# Volume per atom and density of crystals that contain vanadium

Calculation setup: r2SCAN, code GPAW 26.7.0. The table gives volume per atom and density for 19 crystals that contain vanadium. Mean atomic mass comes from the formula alone, not from the calculations. Not all of these crystals are necessarily makeable. The calculations don't address that, and some exist only on paper.

| crystal | structure | mean atomic mass (u) | volume per atom (Å³) | density (g/cm³) |
|---|---|---|---|---|
| V4FeS8 | F-43m | 39.7 | 17.97 | 3.669 |
| VZnF5 | C2/c | 30.2 | 12.55 | 3.995 |
| V3S4 | P6_3/m | 40.2 | 16.67 | 3.999 |
| V2ZnO6 | C2/m | 29.3 | 11.17 | 4.348 |
| V2AlC | P6_3/mmc | 35.2 | 11.90 | 4.912 |
| V2CdO6 | Fm-3m | 34.5 | 11.31 | 5.064 |
| VPbS3 | cubic perovskite | 70.9 | 20.23 | 5.816 |
| Ba2VInO6 | Fm-3m | 53.6 | 13.47 | 6.614 |
| Ba2VBiN4 | P4mm | 73.8 | 18.13 | 6.760 |
| V3Co | Pm-3n | 52.9 | 12.44 | 7.068 |
| V3Sn | P6_3/mmc | 67.9 | 15.49 | 7.277 |
| Ta2V2Si7Ge | Imm2 | 61.1 | 13.94 | 7.277 |
| V7WCN5 | Amm2 | 44.5 | 9.90 | 7.459 |
| HfV5CN5 | P3m1 | 42.9 | 9.36 | 7.615 |
| VRuCN | P3m1 | 44.5 | 9.33 | 7.920 |
| HfV2H4 | I4_1/a | 40.6 | 8.15 | 8.273 |
| VWGe4 | Pmc2_1 | 87.6 | 15.43 | 9.421 |
| Ta3VC4 | Pm-3m | 80.2 | 10.71 | 12.439 |
| TiV3W8 | P-4m2 | 139.3 | 16.72 | 13.831 |

Density ranges from 3.669 g/cm³ for V4FeS8 to 13.831 g/cm³ for TiV3W8. Sorting by density roughly sorts by mean atomic mass as well, with a higher density usually meaning a higher mean atomic mass. Compare HfV2H4 with VPbS3: density 8.273 g/cm³ against 5.816 g/cm³, so HfV2H4 has the higher density. Its mean atomic mass, 40.6 u, is still lower than the 70.9 u of VPbS3. VPbS3 has the heavier atoms but is still less dense than HfV2H4, because its atoms take up more room: 20.23 Å³ per atom against 8.15 Å³. Density is mean atomic mass over volume per atom, and the volume difference outweighs the mass difference. 3 of the crystals contain tungsten. Their mean density is 10.237 g/cm³, compared with 6.440 g/cm³ for the rest.